## Calculated volume per atom and bulk modulus of crystals of space group C2

This brief covers 9 crystals of space group C2. Their volume per atom and bulk modulus, as listed in the table, were calculated with PET-OMAD-S+D3(BJ) in UPET.

```
crystal,volume per atom (Å³),bulk modulus (GPa)
Hf3Si3N8,11.3,181
Zr3Si3N8,11.5,173
Al2Ga4P5N,17.8,96
Al2Cu2SeS3,18.2,90
Ga2Cu2SeS3,18.4,86
Zn6TeSe3S2,21.4,69
Zn6Te2Se3S,22.8,64
AlGa3In2Sb2As4,25.6,60
Al3GaIn2Sb2As4,25.6,61
```

Of all entries, the bulk modulus is highest for Hf3Si3N8, at 181 GPa, and lowest for AlGa3In2Sb2As4, at 60 GPa. Crystals with a larger volume per atom tend to have a lower bulk modulus.